Calculations with SIESTA at the WC level have now been completed for 19 crystals that contain nickel, and the table gives their maximum atomic spin moments. All structures come from an earlier relaxation with PBEsol. As for the mean atomic mass, it is given by the formula rather than computed.

| crystal | structure | mean atomic mass (u) | max. spin moment of an atom (μB) |
|---|---|---|---|
| MnFe3CoNi3 | Pmm2 | 57.2 | 2.9 |
| MnNi3 | Cu3Au type | 57.8 | 3.1 |
| Ni6PdPt | P4/mmm | 81.7 | 0.7 |
| MnNi3Pt2 | P4/mmm | 103.5 | 3.5 |
| CoNi9Pt2 | P4/mmm | 81.4 | 1.8 |
| AlNi3 | Cu3Au type | 50.8 | 0.2 |
| Fe7Ni2W | Amm2 | 69.2 | 2.6 |
| Co2NiRu | P4/mmm | 69.4 | 1.2 |
| FeNi9Pt2 | P4/mmm | 81.2 | 2.9 |
| FeNi2W7 | Amm2 | 146.0 | 2.1 |
| CoNi4 | C2/m | 58.7 | 1.7 |
| MnFeNi9Pt | P4mm | 69.5 | 3.3 |
| Ni3Pt | Cu3Au type | 92.8 | 0.7 |
| Sr2NiWO6 | Fm-3m | 51.4 | 1.6 |
| FeNi | WC type | 57.3 | 2.4 |
| MnFeNi9Pd | P4mm | 62.1 | 3.2 |
| Ti2ZnNiO6 | R3 | 31.6 | 1.5 |
| MgCdNiO3 | Cmcm | 40.6 | 1.3 |
| NiRh | WC type | 80.8 | 0.9 |

Among these crystals, MnNi3Pt2 has the largest maximum atomic spin moment (3.5 μB) and AlNi3 the smallest (0.2 μB). Across these crystals, maximum atomic spin moment does not follow mean atomic mass in any obvious way.